Using the unnamed code with r2SCAN, we computed the formation energy, density, density of states near the Fermi level and volume per atom of 9 crystals of three elements. The table gives the values.

```json
[
  {"crystal": "TaMoN2 (Pmm2)", "formation energy (eV/atom)": -0.8769, "density (g/cm³)": 12.131, "DOS within 0.2 eV of the Fermi level (states/eV per atom)": 0.38, "volume per atom (Å³)": 10.43},
  {"crystal": "Al2CuPt3 (P4/mmm)", "formation energy (eV/atom)": -0.8209, "density (g/cm³)": 13.892, "DOS within 0.2 eV of the Fermi level (states/eV per atom)": 0.28, "volume per atom (Å³)": 14.00},
  {"crystal": "TaMoN2 (Pmma)", "formation energy (eV/atom)": -0.7740, "density (g/cm³)": 12.265, "DOS within 0.2 eV of the Fermi level (states/eV per atom)": 0.44, "volume per atom (Å³)": 10.32},
  {"crystal": "CaAl2Ge2 (P-3m1)", "formation energy (eV/atom)": -0.4833, "density (g/cm³)": 3.692, "DOS within 0.2 eV of the Fermi level (states/eV per atom)": 0.06, "volume per atom (Å³)": 21.53},
  {"crystal": "Hg2BiBr (R-3m)", "formation energy (eV/atom)": -0.1343, "density (g/cm³)": 9.481, "DOS within 0.2 eV of the Fermi level (states/eV per atom)": 0.41, "volume per atom (Å³)": 30.22},
  {"crystal": "NaSnP (P4/nmm)", "formation energy (eV/atom)": -0.0794, "density (g/cm³)": 3.578, "DOS within 0.2 eV of the Fermi level (states/eV per atom)": 0.46, "volume per atom (Å³)": 26.71},
  {"crystal": "NbWGe4 (P4/mmm)", "formation energy (eV/atom)": -0.0684, "density (g/cm³)": 10.059, "DOS within 0.2 eV of the Fermi level (states/eV per atom)": 0.28, "volume per atom (Å³)": 15.61},
  {"crystal": "CoNiSe2 (R-3m)", "formation energy (eV/atom)": -0.0384, "density (g/cm³)": 6.336, "DOS within 0.2 eV of the Fermi level (states/eV per atom)": 0.65, "volume per atom (Å³)": 18.06},
  {"crystal": "AlCuAg2 (Pmm2)", "formation energy (eV/atom)": -0.0168, "density (g/cm³)": 8.376, "DOS within 0.2 eV of the Fermi level (states/eV per atom)": 0.30, "volume per atom (Å³)": 15.18}
]
```

In this table, the density of states near the Fermi level and the formation energy showed no clear relation to each other.